We take 6 films that contain oxygen and compare their surface energy and mean nearest-neighbour distance, calculated with PET-MAD-S 1.6 using UPET 0.3.1.

| crystal | crystal structure | film | surface energy (J/m²) | mean nearest-neighbour distance (Å) |
|---|---|---|---|---|
| AlAgO2(10-10) | R-3m | 5.8 Å | 2.600 | 1.89 |
| In2O3(0001) | R-3c | 7.3 Å | 1.319 | 2.06 |
| GeSnO4(100) | Cmmm | 12.9 Å | 1.275 | 1.90 |
| TaNO(001) | C2/m | 19.3 Å | 1.219 | 1.94 |
| GeO2(101) | rutile | 4.8 Å | 1.114 | 1.73 |
| InCuO2(11-20) | R3m | 7.0 Å | 0.815 | 1.95 |

The mean nearest-neighbour distance spans from GeO2(101), at 1.73 Å, to In2O3(0001), at 2.06 Å. Knowing the mean nearest-neighbour distance here tells you little about the surface energy.